The table below gives the maximum gap near the Fermi level and maximum atomic spin moment of 7 point defects in crystals that contain aluminium, all calculated with RPBE in SIESTA 5.4.2. Structure relaxation was done earlier, with PBEsol.

| crystal | crystal structure | defect | max. gap near the Fermi level (eV) | max. spin moment of an atom (μB) |
|---|---|---|---|---|
| Al2InP3 | Imm2 | P vacancy (next to 2 Al and 2 In), cell of 29 atoms | 0.93 | 0.20 |
| AlInP2 | P-4m2 | P vacancy, cell of 31 atoms | 1.06 | 0.23 |
| Al2O3 | R-3c | H interstitial, cell of 41 atoms | 2.50 | 0.42 |
| AlIn3P4 | P-43m | P interstitial, cell of 33 atoms | 0.26 | 0.48 |
| AlGaO3 | Cm | Ga vacancy (6-fold site), cell of 29 atoms | 3.32 | 0.52 |
| Al3InO6 | Cm | Al vacancy (site 1 of 3), cell of 29 atoms | 2.74 | 0.68 |
| Li2AlGaO4 | C222_1 | 25% Ti | 4.04 | 0.71 |

There is a tendency for the maximum atomic spin moment to be larger in crystals whose maximum gap near the Fermi level is larger. The P vacancy in AlInP2 and the P interstitial in AlIn3P4 go against this. The maximum gap near the Fermi level of the P vacancy in AlInP2 is larger (1.06 eV against 0.26 eV), but its maximum atomic spin moment is smaller (0.23 μB against 0.48 μB).